Please find below the defect formation energy and density of states near the Fermi level of 13 point defects in crystals that contain silicon, which I calculated with PBEsol in Quantum ESPRESSO 7.5.

| crystal | crystal structure | defect | defect formation energy (eV) | DOS within 0.4 eV of the Fermi level (states/eV per atom) |
|---|---|---|---|---|
| Pd2Si | I4/mmm | Pd vacancy, +1.5% biaxial strain in the (001) plane, cell of 23 atoms | 1.120 | 0.43 |
| Pt2Si | P31m | Pt-on-Si antisite (site 2 of 2), cell of 27 atoms | 4.906 | 0.43 |
| Ti3VSi4 | Pmmm | Si-on-V antisite, cell of 32 atoms | 0.731 | 0.62 |
| Si2Ge3C | Cm | Si vacancy (next to 1 C), cell of 35 atoms | 2.198 | 0.20 |
| NaLaNi4Si2 | P-6m2 | Ni vacancy (site 2 of 2), cell of 31 atoms | 0.679 | 0.64 |
| TiCoNiSi6 | P3m1 | Co-on-Si antisite (next to 3 Co, 6 Si and 1 Ti), cell of 36 atoms | 1.001 | 0.41 |
| Si7C | P-4m2 | Si-on-C antisite, cell of 32 atoms | −1.730 | 0.09 |
| NbWMoSi6 | Fmm2 | Si vacancy (next to 3 Mo, 1 Nb, 5 Si and 1 W), cell of 26 atoms | 3.268 | 0.38 |
| NbSi2 | I4/mmm | Si-on-Nb antisite, cell of 27 atoms | 1.775 | 0.36 |
| Sc5Si3 | P6_3/mcm | Si vacancy, cell of 31 atoms | 1.006 | 0.78 |
| TiTaNb2Si4 | Pmm2 | Ti-on-Nb antisite (next to 6 Si and 4 Ti), cell of 32 atoms | −0.162 | 0.53 |
| Si9GeC2 | Pm | Si-on-C antisite (site 1 of 2), cell of 24 atoms | 0.220 | 0.11 |
| PdPt3Si4 | Pm | Si vacancy (site 2 of 4), cell of 31 atoms | 1.004 | 0.23 |

Across these crystals, the density of states near the Fermi level and the defect formation energy vary without any clear relation to each other. I have treated the defects as neutral, and the energies are stated relative to the pure elements, with which atoms are exchanged.